The table below lists mean nearest-neighbour distance, maximum zone-centre phonon frequency without LO shift, minimum optical phonon frequency and density for 11 crystals of two elements, all calculated with MACE-MPA-0 in MACE.

```
crystal              mean nearest-neighbour distance (Å)  max. phonon at Γ, no LO shift (cm⁻¹)  min. optical phonon at Γ (cm⁻¹)  density (g/cm³)
VH2 (fluorite)                                     1.824                                1332.2                           1162.7            4.707
Cu3N (ReO3 type)                                   1.908                                 588.0                             88.8            6.116
NiF2 (P4_2/mnm)                                    2.017                                 468.9                             26.2            4.721
HfO2 (I4_1/amd)                                    2.072                                 568.1                             98.4            8.178
FeCo3 (C2/c)                                       2.475                                 231.1                             98.6            8.591
Co6Ir (C2/m)                                       2.484                                 220.6                            101.9           11.163
PtRh (P4/nmm)                                      2.715                                 204.7                             86.7           16.618
NaGa4 (I4/mmm)                                     2.725                                 217.6                             36.5            4.785
ThNi2 (cubic Laves)                                2.749                                 191.9                             58.4           11.673
Ti2In (P6_3/mmc)                                   2.776                                 233.2                             50.4            6.295
Nb3Mo (Fm-3m)                                      2.834                                 229.5                            174.6            8.875
```

In this set the maximum zone-centre phonon frequency without LO shift is highest for VH2 (1332.2 cm⁻¹) and lowest for ThNi2 (191.9 cm⁻¹). In most cases, a crystal whose density is higher has a lower maximum zone-centre phonon frequency without LO shift. HfO2 runs against this tendency: its density of 8.178 g/cm³ is higher than that of NaGa4 (4.785 g/cm³), yet its maximum zone-centre phonon frequency without LO shift, 568.1 cm⁻¹, is higher than the 217.6 cm⁻¹ of NaGa4. Likewise, Cu3N has a higher density than NiF2 (6.116 g/cm³ compared with 4.721 g/cm³), while its maximum zone-centre phonon frequency without LO shift is higher, at 588.0 cm⁻¹ against 468.9 cm⁻¹.